### Outward shift of the neighbours and defect formation energy of point defects in crystals that contain lead from calculation

For 11 point defects in crystals that contain lead, we calculated the outward shift of the neighbours and defect formation energy with LDA, using VASP 6.6.1. The results are given below.

```
crystal    crystal structure                                             defect  mean outward shift of neighbours (Å)  defect formation energy (eV)
PbS                rock salt                       Pb vacancy, cell of 31 atoms                                  0.04                          1.09
Pb4Te3Se                R-3m  Se-on-Te antisite (site 2 of 2), cell of 32 atoms                                 -0.10                         -0.24
AlCo2Pb2               P-3m1                       Co vacancy, cell of 29 atoms                                  0.01                         -0.04
PbTiO3                  P4mm         O vacancy (next to 2 Ti), cell of 29 atoms                                  0.12                          5.37
VAlPb2O6                Amm2                Pb-on-Al antisite, cell of 40 atoms                                  0.13                          7.61
CsPb2Br5              I4/mcm                       Cs vacancy, cell of 31 atoms                                  0.03                          5.01
SiGe2Pb                 P3m1        Pb vacancy (next to 4 Ge), cell of 31 atoms                                 -0.68                          0.56
ZrPbBi2O6                 R3         Bi vacancy (site 1 of 2), cell of 29 atoms                                  0.39                          3.52
Pb5SeS4                 R-3m          S vacancy (site 2 of 2), cell of 29 atoms                                 -0.08                          2.32
GePbO4                Pmn2_1                       Ge vacancy, cell of 23 atoms                                  0.11                         11.82
PbGeO3      cubic perovskite                Ge-on-Pb antisite, cell of 40 atoms                                 -0.01                          0.74
```

Values of the outward shift of the neighbours lie between -0.68 Å, for the Pb vacancy in SiGe2Pb, and 0.39 Å, for the Bi vacancy in ZrPbBi2O6. A higher defect formation energy is, in most cases, accompanied by a larger outward shift of the neighbours.

The Ge vacancy in GePbO4 departs from this trend. Its defect formation energy is higher than that of the Bi vacancy in ZrPbBi2O6 (11.82 eV against 3.52 eV), yet its outward shift of the neighbours is smaller (0.11 Å against 0.39 Å). Crystals that contain oxygen, 5 in number, have a mean outward shift of the neighbours of 0.15 Å, whereas the others have one of -0.13 Å. The defects are neutral, and their energies refer to atoms exchanged with the pure elements.